### Computed Poisson's ratio, volume per atom, band gap and transverse speed of sound across crystals that contain caesium

This section collects Poisson's ratio, volume per atom, band gap and transverse speed of sound for 15 crystals that contain caesium. The values are results of PBE calculations carried out with the unnamed plane-wave code.

| crystal | Poisson's ratio | volume per atom (Å³) | band gap (eV) | transverse speed of sound (km/s) |
|---|---|---|---|---|
| Cs5Ca2As3 (I4/mmm) | 0.2546 | 40.24 | 0.170 | 1.6 |
| CsScWMoO8 (P3m1) | 0.2296 | 21.09 | 3.811 | 2.0 |
| CsSe2O6 (Fd-3m) | 0.2011 | 13.68 | 0.000 | 4.0 |
| Cs4TiGeCl12 (R-3m) | 0.2849 | 33.07 | 2.281 | 1.2 |
| CsNiCl3 (P6_3/mmc) | 0.3053 | 28.23 | 1.266 | 1.4 |
| Cs4RbCa2As3 (I4/mmm) | 0.2550 | 39.88 | 0.253 | 1.6 |
| CsYWMoO8 (P3m1) | 0.2401 | 22.62 | 4.166 | 1.8 |
| Cs2TiCl6 (Fm-3m) | 0.2866 | 33.07 | 2.267 | 1.2 |
| Cs2Rb3KBr6 (Cmmm) | 0.2913 | 38.24 | 3.978 | 1.3 |
| CsYZnTe3 (Cmcm) | 0.2715 | 37.63 | 1.421 | 1.4 |
| Cs2MoCl6 (Fm-3m) | 0.3171 | 33.16 | 0.000 | 1.1 |
| Cs2SnCl6 (Fm-3m) | 0.2804 | 34.60 | 2.654 | 1.2 |
| Cs2NaMoF6 (Fm-3m) | 0.2877 | 18.22 | 2.128 | 1.9 |
| CsF (rock salt) | 0.3012 | 28.62 | 5.280 | 1.5 |
| CsRb3K2Br6 (Cmmm) | 0.3085 | 36.73 | 3.917 | 1.3 |

There is a general tendency for the transverse speed of sound to be lower in crystals whose Poisson's ratio is higher. Not every pair follows the rule. For CsF the Poisson's ratio is 0.3012 and for Cs2SnCl6 it is 0.2804, yet the transverse speed of sound of CsF (1.5 km/s) is higher than that of Cs2SnCl6 (1.2 km/s). Among the entries, 3 contain oxygen. Their mean Poisson's ratio is 0.2236, compared with 0.2870 for the rest. Of all entries, CsSe2O6 shows the lowest Poisson's ratio, 0.2011, and Cs2MoCl6 the highest, 0.3171.